### Volume per atom and density of crystals that contain platinum from calculation

The volume per atom and density shown in the table for 10 crystals that contain platinum are not measured but computed, using HSE06 as implemented in the unnamed code. Mean atomic mass is included for comparison, but it comes from the formula and not from the calculations.

```
crystal             volume per atom (Å³)  mean atomic mass (u)  density (g/cm³)
PtN2 (Pa-3)                         9.12                    74             13.5
Fe2Ni4Pt3 (C2/m)                   13.18                   104             13.0
CuPt8 (I4/mmm)                     14.80                   180             20.3
TiPt8 (I4/mmm)                     15.00                   179             19.8
Pt3Ge (I4/mcm)                     15.12                   164             18.1
PtMo3 (Pm-3n)                      15.22                   121             13.2
VPt (CsCl type)                    15.40                   123             13.3
InPt7 (Fm-3m)                      15.60                   185             19.7
CdPt3 (Cu3Au type)                 15.99                   174             18.1
Au5Pt3 (R-3m)                      16.56                   196             19.7
```

If we order the crystals by mean atomic mass, we see that those with a higher mean atomic mass mostly also have a higher density, though not in every case. A counterexample is provided by PtMo3, whose mean atomic mass of 121 u is higher than the 74 u of PtN2, while its density (13.2 g/cm³) is nevertheless lower than the 13.5 g/cm³ of PtN2. Density follows directly from two quantities: the mean atomic mass and the volume per atom. Dividing the first, in u, by the second, in Å³, and multiplying by 1.6605 yields the density in g/cm³.